For 12 crystals of space group R-3m we calculated the effective hole mass and band gap with mBJ, using VASP. The results are collected in the table below. Keep in mind that the geometries come from an earlier relaxation with r2SCAN.

```
crystal	hole mass (mₑ)	band gap (eV)
NaCoO2	3.617	3.99
Sr3Nb2O8	2.815	5.64
Cs2LiLuCl6	2.442	6.80
Cs2LiScCl6	2.286	4.63
CsBiF4	2.250	5.86
MgHgO2	1.661	3.13
Mg4Zn3O7	1.581	4.26
Na4HgAs2	0.961	1.67
NaAg7O4	0.821	1.06
HfSi5N8	0.726	3.15
Y2ScGaN4	0.698	1.52
LaTlS2	0.520	2.41
```

The table shows a positive tendency between effective hole mass and band gap. A larger effective hole mass mostly comes with a larger band gap. A counterexample: NaCoO2 (effective hole mass 3.617 mₑ, band gap 3.99 eV) and CsBiF4 (effective hole mass 2.250 mₑ, band gap 5.86 eV). The effective hole mass of NaCoO2 is larger, yet its band gap is smaller. Of the crystals listed, NaCoO2 has the largest effective hole mass (3.617 mₑ) and LaTlS2 has the smallest effective hole mass (0.520 mₑ).

The calculations cover structures regardless of whether they can be made. Some of these crystals exist only on paper.